We calculate the band gap, lattice parameter a and density of 11 crystals of space group Pmm2 that contain iodine with LDA, using SIESTA, and collect the results below.

| crystal | band gap (eV) | a (Å) | density (g/cm³) |
|---|---|---|---|
| Ti2IBrN2 | 0.000 | 3.39 | 5.02 |
| MgSiI2O2 | 0.000 | 3.45 | 5.10 |
| MgGeI2O2 | 0.000 | 3.48 | 5.32 |
| ZrTiI2N2 | 0.242 | 3.60 | 5.52 |
| MgSnI2O2 | 0.000 | 3.68 | 5.55 |
| MgPbI2O2 | 0.000 | 3.72 | 6.27 |
| ZnHgPI | 1.296 | 4.06 | 6.52 |
| CdHg3I8 | 1.300 | 4.34 | 6.30 |
| CaMgAsI | 1.075 | 4.47 | 3.19 |
| SrCaPI | 0.669 | 4.56 | 3.01 |
| SrCaAsI | 0.666 | 4.72 | 3.32 |

In general, where the band gap is larger, the lattice parameter a is larger too. Compare ZnHgPI and SrCaAsI. The band gap of ZnHgPI is larger, 1.296 eV against 0.666 eV, yet its lattice parameter a of 4.06 Å is smaller than the 4.72 Å of SrCaAsI. The lattice parameter a ranges from 3.39 Å for Ti2IBrN2 up to 4.72 Å for SrCaAsI.